## Films that contain magnesium and their calculated work function and mean nearest-neighbour distance

For 8 films that contain magnesium, the work function and mean nearest-neighbour distance given here were obtained from revPBE calculations carried out with SIESTA 5.4.2.

```
crystal,crystal structure,film,work function (eV),mean nearest-neighbour distance (Å)
Mg6CdAu(10-11),–,"7 Å, Au at the surface",3.232,2.876
Mg6CdHg(10-11),–,"7 Å, Hg at the surface",3.000,2.981
Mg6CdAg(10-11),–,"7 Å, Ag at the surface",3.191,2.939
Mg9CdHg2(111),–,"8 Å, Hg at the surface",3.245,3.059
Mg9CdAg2(111),–,"8 Å, Ag at the surface",3.351,3.058
Mg3Cd(111),–,"8 Å, Cd at the surface",3.344,3.060
Mg9CdBi2(111),–,"8 Å, Bi at the surface",3.506,3.065
LaMgAlAu(110),F-43m,10.2 Å,2.973,2.981
```

In general, a larger mean nearest-neighbour distance goes along with a larger work function in this set. LaMgAlAu(110) and Mg6CdAu(10-11) go against this: LaMgAlAu(110) has the larger mean nearest-neighbour distance of the two (2.981 Å against 2.876 Å), yet its work function is smaller (2.973 eV against 3.232 eV).